The density of states near the Fermi level, net spin moment per atom and degree of spin polarisation near the Fermi level given here for 9 crystals of space group P4/mmm were calculated, with revPBE as the method and GPAW as the code. The relaxation of the structures was carried out with PBE, before the calculations reported here.

\begin{tabular}{lrrr}
\hline
crystal & DOS within 0.2 eV of the Fermi level (states/eV per atom) & net moment per atom (μB) & degree of spin polarisation (\%) \\
\hline
Mn6GeSn & 1.05 & 1.589 & 2.48 \\
MnFeNi2 & 0.76 & 1.868 & 37.54 \\
Mn6GaPbC2 & 0.76 & 0.906 & 39.44 \\
Fe6CoPt & 0.61 & 2.283 & 46.37 \\
Fe2CoSi & 0.81 & 1.262 & 54.71 \\
ZnFe2Co & 0.54 & 1.663 & 59.02 \\
Ba2TaFeO6 & 0.23 & 0.427 & 59.02 \\
GaFe2Co & 0.72 & 1.532 & 75.04 \\
Ba2TaMnO6 & 0.07 & 0.400 & 96.89 \\
\hline
\end{tabular}

Of all entries, Ba2TaMnO6 has the highest degree of spin polarisation near the Fermi level (96.89 %), while Mn6GeSn has the lowest (2.48 %). In most cases, the crystal with the higher density of states near the Fermi level has the lower degree of spin polarisation near the Fermi level. Compare Fe2CoSi and MnFeNi2: Fe2CoSi has a higher density of states near the Fermi level, 0.81 states/eV per atom against 0.76 states/eV per atom, and still its degree of spin polarisation near the Fermi level of 54.71 % is higher than the 37.54 % of MnFeNi2.